**Data on crystals of space group P-6m2 that contain fluorine: lattice parameter c, volume per atom and density**

The values in this table are calculated lattice parameter c, volume per atom and density for 9 crystals of space group P-6m2 that contain fluorine, obtained with rev-vdW-DF2 as implemented in CP2K 2026.2. Mean atomic masses come from the formulas, not from the calculations.

| crystal | mean atomic mass (u) | c (Å) | volume per atom (Å³) | density (g/cm³) |
|---|---|---|---|---|
| ReAsF | 93.38 | 12.77 | 14.94 | 10.376 |
| WSbF | 108.20 | 13.66 | 18.29 | 9.826 |
| WAsF | 92.59 | 13.28 | 15.91 | 9.665 |
| WPF | 77.94 | 13.00 | 15.02 | 8.619 |
| TaSbAs2F2 | 81.76 | 12.88 | 18.13 | 7.490 |
| NbSbAs2F2 | 67.08 | 12.88 | 18.23 | 6.110 |
| VSbAs2F2 | 60.09 | 12.62 | 17.18 | 5.809 |
| ScZn2Se3F | 61.66 | 10.08 | 17.88 | 5.727 |
| NbPF | 47.63 | 12.75 | 15.85 | 4.989 |

Crystals with a higher mean atomic mass mostly have a larger lattice parameter c as well. The tendency does not hold for ReAsF and WPF. Although the mean atomic mass of ReAsF, 93.38 u, is higher than that of WPF, 77.94 u, its lattice parameter c of 12.77 Å is smaller than the 13.00 Å of WPF. In WPF 13.00 Å, WAsF 13.28 Å, WSbF 13.66 Å, only one element changes, down its group, and the lattice parameter c grows with every step.